Below are maximum zone-centre phonon frequency without LO shift, density, shear modulus and volume per atom of 12 crystals that contain potassium. All values come from PET-OMAD-S calculations run in UPET 0.3.1.

```
crystal	structure	max. phonon at Γ, no LO shift (cm⁻¹)	density (g/cm³)	shear modulus (GPa)	volume per atom (Å³)
K4ZnSbAs	R3m	309.9	2.58	4.65	38.461
K2AuBi	Cmcm	154.1	5.88	6.74	34.192
K2Se	antifluorite	119.1	2.37	7.73	36.759
KHgBr3	cubic perovskite	158.4	4.80	8.01	33.185
K4AlAgSn2	C2/m	363.9	3.20	8.33	34.282
K2TiAs2	Ibam	373.5	2.99	9.45	30.685
KCl	rock salt	134.8	2.04	9.80	30.404
KHgS	C2/m	211.0	5.49	10.08	27.405
KTcO4	I4_1/a	922.7	3.30	10.68	16.850
KZnSb	P4/nmm	172.7	4.49	14.15	27.900
KAuTe	P6_3/mmc	133.4	6.54	15.43	30.757
KYS2	R-3m	265.8	3.19	28.94	24.996
```

The shear modulus is highest for KYS2 and lowest for K4ZnSbAs, at 28.94 GPa and 4.65 GPa. The volume per atom tends to fall as the shear modulus rises, with some exceptions. Not every pair follows this. For KAuTe the shear modulus is 15.43 GPa, for KHgS it is 10.08 GPa, yet the volume per atom of KAuTe, at 30.757 Å³, is larger than the 27.405 Å³ of KHgS.